The table below lists the Fermi velocity and maximum atomic spin moment of 11 crystals that contain aluminium, all calculated with PBE in FLEUR. Structural relaxation was carried out earlier with PBEsol and not repeated for these calculations.

```
crystal  structure  mean Fermi velocity (×10⁵ m/s)  max. spin moment of an atom (μB)
MnAlNi2    Heusler                             4.3                             3.223
Mn3Al       I4/mmm                             2.6                             2.473
MnAl     CsCl type                             2.7                             1.859
CrAlCo2    Heusler                             1.3                             1.452
AlCo2Pt       Pmmm                             2.4                             1.175
AlCo2Ni       Pmmm                             2.1                             1.075
AlCoNi        I4mm                             1.8                             0.706
Al3Co         R-3m                             5.1                             0.556
Al3Co        P-6m2                             4.0                             0.452
TiAl2Ru    Heusler                             2.5                             0.393
TiAl       WC type                             2.9                             0.000
```

Of the crystals listed, MnAlNi2 has the largest maximum atomic spin moment (3.223 μB) and TiAl the smallest (0.000 μB). In this table there is no clear relation between the Fermi velocity and the maximum atomic spin moment. The 3 crystals that contain manganese have a mean maximum atomic spin moment of 2.518 μB, the others a mean of 0.726 μB.